Maximum gap near the Fermi level, maximum atomic spin moment and distance to the site's neighbours of point defects in crystals that contain silicon

The table below lists 6 point defects in crystals that contain silicon. For each crystal it gives the maximum gap near the Fermi level, maximum atomic spin moment and distance to the site's neighbours. All values were calculated with PBEsol in VASP.

| crystal | crystal structure | defect | max. gap near the Fermi level (eV) | max. spin moment of an atom (μB) | mean distance to neighbours (Å) |
|---|---|---|---|---|---|
| SiCO4 | I4_1md | 12.5% Ga | 3.538 | 0.344 | 1.6995 |
| Mg4Si2GeSnN8 | P1 | Ga-doped, cell of 32 atoms | 2.517 | 0.139 | 1.9294 |
| Si3N4 | I-43d | 16.7% In | 2.998 | 0.120 | 2.0228 |
| SiO2 | Ima2 | 6.25% N | 4.110 | 0.526 | 1.6975 |
| SiC3 | R3m | N-doped, −0.75% biaxial strain in the (0001) plane, cell of 28 atoms | 0.364 | 0.304 | 1.8602 |
| SiGe2Sn3N8 | Pm | 12.5% C | 0.463 | 0.350 | 1.8369 |

The distance to the site's neighbours is largest for Si3N4 with 16.7% In. Its value is 2.0228 Å. The distance to the site's neighbours is smallest for SiO2 with 6.25% N. Its value is 1.6975 Å. Now compare the maximum atomic spin moment with the distance to the site's neighbours. Crystals with a larger maximum atomic spin moment mostly have a smaller distance to the site's neighbours. This is a tendency, not a strict rule. Here is one exception. The maximum atomic spin moment of SiGe2Sn3N8 with 12.5% C is 0.350 μB, and that of SiCO4 with 12.5% Ga is 0.344 μB. So SiGe2Sn3N8 with 12.5% C has the larger maximum atomic spin moment. But the distance to the site's neighbours of SiGe2Sn3N8 with 12.5% C is larger: 1.8369 Å, compared with 1.6995 Å for SiCO4 with 12.5% Ga. Now split the table into two groups. 3 crystals contain nitrogen. Their mean distance to the site's neighbours is 1.9297 Å. The remaining crystals have a mean distance to the site's neighbours of 1.7524 Å.